Below are the calculated maximum shift of a host atom, outward shift of the neighbours and defect formation energy of 7 point defects in crystals that contain antimony. All values were obtained with PBE+D3(BJ) in VASP 6.6.1.

| crystal | crystal structure | defect | max. shift of a host atom (Å) | mean outward shift of neighbours (Å) | defect formation energy (eV) |
|---|---|---|---|---|---|
| BiSbTe3 | Pmc2_1 | Bi vacancy (site 2 of 2), cell of 39 atoms | 1.39 | −0.26 | 1.9 |
| Sb2S3 | C2/m | S-on-Sb antisite (3-fold site), cell of 30 atoms | 0.38 | −0.04 | 2.0 |
| Sb4Te5Se | C2/m | Sb vacancy (next to 2 Se and 4 Te), cell of 29 atoms | 0.32 | −0.03 | 1.7 |
| BiSbTe2Se | R3m | Bi-on-Sb antisite, +2.4% biaxial strain in the (0001) plane, cell of 35 atoms | 0.08 | 0.05 | −0.3 |
| Bi5SbTe9 | Cm | Bi-on-Te antisite (site 3 of 6), cell of 30 atoms | 0.08 | −0.06 | 0.7 |
| BiSb3Te4Se2 | R3m | Bi-on-Sb antisite (site 2 of 3), cell of 30 atoms | 0.07 | 0.05 | −0.3 |
| Bi2Sb2Te5Se | R3m | Bi-on-Sb antisite (next to 6 Te), cell of 30 atoms | 0.07 | 0.05 | −0.3 |

- As a rule, though with exceptions, the crystals with a larger maximum shift of a host atom also have a higher defect formation energy.
- The Bi vacancy in BiSbTe3 and the S-on-Sb antisite in Sb2S3 run against this tendency: the Bi vacancy in BiSbTe3 has the larger maximum shift of a host atom (1.39 Å against 0.38 Å), yet its defect formation energy is lower (1.9 eV against 2.0 eV).
- The mean maximum shift of a host atom is 0.14 Å among the 4 crystals that contain selenium and 0.62 Å among the others.

Defect energies are for neutral defects, with atoms exchanged with the pure elements.